The table collects the calculated minimum optical phonon frequency and Debye temperature of 18 crystals that contain silver, obtained with PET-OMat-S as implemented in UPET 0.3.1.

```
crystal,structure,min. optical phonon at Γ (cm⁻¹),elastic Debye temperature (K)
InCuAgPt,Pmmm,69.3,222.8
AgMo3,Pm-3n,76.8,269.9
Co2CuAg3Sn2,Amm2,56.0,196.3
GaNi2Cu2Ag3,Pmmm,80.6,282.9
TlAgTeS,P1,23.2,151.2
Cu4AgPt,Cm,102.4,253.9
InAg6Sn,Pmm2,43.5,159.1
Ca3Ag3SbAs2,P-62m,57.4,272.9
Ag2AuRu,Pmm2,62.0,242.7
AlAgTeS,I2_12_12_1,18.5,205.8
AgS3,Im-3m,51.7,311.9
TaAgW2,Cmm2,26.0,189.6
Ag2Ir3Ru5,Cmmm,66.6,370.8
Ga3Ag2,P-3m1,47.2,135.0
InAgSeS,Cc,32.6,192.3
AlAgHg2S4,I-42m,29.4,207.8
NiCu4Ag3,Pmm2,84.3,254.1
YCoAgB2,I-4m2,127.9,458.0
```

The Debye temperature is highest for YCoAgB2 (458.0 K) and lowest for Ga3Ag2 (135.0 K). In most cases, the minimum optical phonon frequency is higher where the Debye temperature is higher.

Counter to the trend, AlAgTeS shows a minimum optical phonon frequency of 18.5 cm⁻¹, which is lower than the 47.2 cm⁻¹ found for Ga3Ag2, even though AlAgTeS has the higher Debye temperature (205.8 K against 135.0 K). Likewise, the Debye temperature of AgS3 is higher than that of InCuAgPt (311.9 K compared with 222.8 K), whereas its minimum optical phonon frequency is lower (51.7 cm⁻¹ against 69.3 cm⁻¹).